**A table of crystals of space group P4/mmm with their density, bulk modulus and Debye temperature**

For this exercise, the density, bulk modulus and Debye temperature of 9 crystals of space group P4/mmm were calculated with MACE-MPA-0+D3(BJ), using MACE, and collected in the table below. We obtained the mean atomic mass from the formula of each crystal, not from the calculations.

```
crystal    density (g/cm³)  bulk modulus (GPa)  mean atomic mass (u)  elastic Debye temperature (K)
LiAgCl2               3.95                  40                    46                         221.22
KScTi2O6              4.03                 188                    28                         617.39
BaSrSO                4.60                  55                    68                         300.40
BaSrTeO               4.95                  41                    92                         247.99
BaSrSeO               4.97                  48                    80                         270.57
NaTaSO2               5.75                 142                    54                         495.08
Ba2YNbO6              5.94                 132                    55                         472.26
LaTi2AgO6             6.15                 201                    44                         543.53
TiPbSeO2              7.51                 108                    73                         354.20
```

At one end of the range stood KScTi2O6, with a Debye temperature of 617.39 K, the highest Debye temperature in the table. At the other end stood LiAgCl2, with 221.22 K. As a rule, though not without exceptions, the crystals with the higher Debye temperature were also those with the higher bulk modulus. For KScTi2O6 compared with LaTi2AgO6, the tendency was reversed. The Debye temperature was 617.39 K against 543.53 K, while the bulk modulus was 188 GPa against 201 GPa, so KScTi2O6 had the higher Debye temperature and still the lower bulk modulus. We split the table into the 3 crystals that contain strontium and the others. The mean Debye temperature was 272.99 K for the first group and 450.61 K for the second. The series BaSrSO 300.40 K, BaSrSeO 270.57 K, BaSrTeO 247.99 K replaced a single element by the next one down its group, and each replacement lowered the Debye temperature.